Band gaps computed for crystals that contain bromine

For 17 crystals that contain bromine, the band gaps were calculated at the AM05 level using VASP 6.6.1. The results are collected in the following table. Structural relaxation was carried out separately, with PBE, prior to these calculations. The mean atomic mass column is derived from the formula of each crystal, not calculated.

| crystal | mean atomic mass (u) | band gap (eV) |
|---|---|---|
| Bi3Sb4Br3 (C2/m) | 135 | 0.0 |
| Cs2Ge2I3Br3 (Pmmm) | 103 | 0.5 |
| Cs2SnPbBr6 (P4/mmm) | 107 | 1.1 |
| Cs2CaSnBr6 (P4/mmm) | 90 | 1.3 |
| Cs4CaSn2PbBr12 (I4/mmm) | 99 | 1.3 |
| Rb2PtBr3Cl3 (R3m) | 79 | 1.6 |
| CsRbPtBr3Cl3 (R3m) | 84 | 1.7 |
| Tl2BrCl (P4mm) | 131 | 2.0 |
| CsRbBr8 (Pc) | 86 | 2.1 |
| CsTlBrF2 (Imm2) | 91 | 2.3 |
| Ba2MgBr6 (P-3m1) | 86 | 2.7 |
| CsAlBrF2 (Imm2) | 56 | 2.9 |
| CsInBrF2 (Imm2) | 73 | 2.9 |
| CsGaBrF2 (Imm2) | 64 | 3.2 |
| K2BrCl (P4mm) | 48 | 4.0 |
| Rb2BrCl (P4mm) | 72 | 4.1 |
| Cs2BrCl (P4mm) | 95 | 4.4 |

The largest band gap in the table belongs to Cs2BrCl, with 4.4 eV. The smallest belongs to Bi3Sb4Br3, with 0.0 eV. As a rule, though not without exception, a crystal with a higher mean atomic mass has a smaller band gap. The trend does not hold for every pair. Cs2BrCl has the higher mean atomic mass (95 u against 79 u), yet its band gap is larger than that of Rb2PtBr3Cl3 (4.4 eV against 1.6 eV). Likewise, Tl2BrCl has a higher mean atomic mass than Cs2CaSnBr6, 131 u against 90 u, while the band gap of Tl2BrCl is larger than that of Cs2CaSnBr6, 2.0 eV against 1.3 eV. The series CsAlBrF2 2.9 eV, CsGaBrF2 3.2 eV, CsInBrF2 2.9 eV, CsTlBrF2 2.3 eV varies only one element down a group of the periodic table. The band gap does not move consistently in either direction.